Using HSE03 in VASP 6.6.1, we computed the minimum direct gap, electron affinity and ionisation energy of 6 films with (11-20) faces that contain tin. The table summarizes what came out. Before these calculations, all structures had been relaxed with PBE.

| crystal | crystal structure | film | minimum direct gap (eV) | electron affinity (eV) | ionisation energy (eV) |
|---|---|---|---|---|---|
| MgSnN2(11-20) | P3m1 | 6.9 Å | 1.1 | 4.612 | 5.8 |
| Si3Sn(11-20) | P3m1 | 6.1 Å, H-capped | 2.9 | 2.935 | 5.4 |
| SnPbSe2(11-20) | R-3m | 8.7 Å | 1.3 | 3.577 | 4.8 |
| Sn2TeSe(11-20) | R-3m | 8.8 Å | 1.1 | 3.824 | 4.8 |
| SnPb2TeS2(11-20) | P3m1 | 8.7 Å | 1.5 | 3.378 | 4.7 |
| SnPbSeS(11-20) | R3m | 6.4 Å | 1.1 | 3.875 | 4.6 |

The table shows an inverse tendency between electron affinity and minimum direct gap. A larger electron affinity mostly comes with a smaller minimum direct gap. The electron affinity spans a range from 2.935 eV for Si3Sn(11-20) up to 4.612 eV for MgSnN2(11-20).